The maximum atomic spin moment and band gap shown here for 11 crystals that contain sulfur come from LDA calculations run in CP2K. Before these calculations, all structures were relaxed with PBE.

```
crystal	structure	max. spin moment of an atom (μB)	band gap (eV)
ZnNiSeS	Cm	0.000	0.00
La4NiS6O	P6_3mc	1.138	0.53
CrS2	I-42d	2.344	0.00
Zr2FeSe2S2	Cm	2.408	0.00
CrAgS2	R3m	3.189	0.53
MnS	NiAs type	4.235	0.00
Mn5CdS6	C2/m	4.518	0.00
MnZnSeS	Cm	4.543	1.36
MnCdS2	C2/m	4.545	0.58
MgMnS2	C2/m	4.607	0.95
MnSO4	Cmcm	4.829	1.54
```

The table shows a tendency for a larger band gap to go along with a larger maximum atomic spin moment. Not every pair follows this. For La4NiS6O, the band gap is larger than for MnS (0.53 eV against 0.00 eV), but the maximum atomic spin moment is smaller (1.138 μB against 4.235 μB). Of all entries, MnSO4 has the largest maximum atomic spin moment, at 4.829 μB, and ZnNiSeS the smallest, at 0.000 μB. Maximum atomic spin moment averages 4.546 μB among the 6 crystals that contain manganese and 1.816 μB among the others.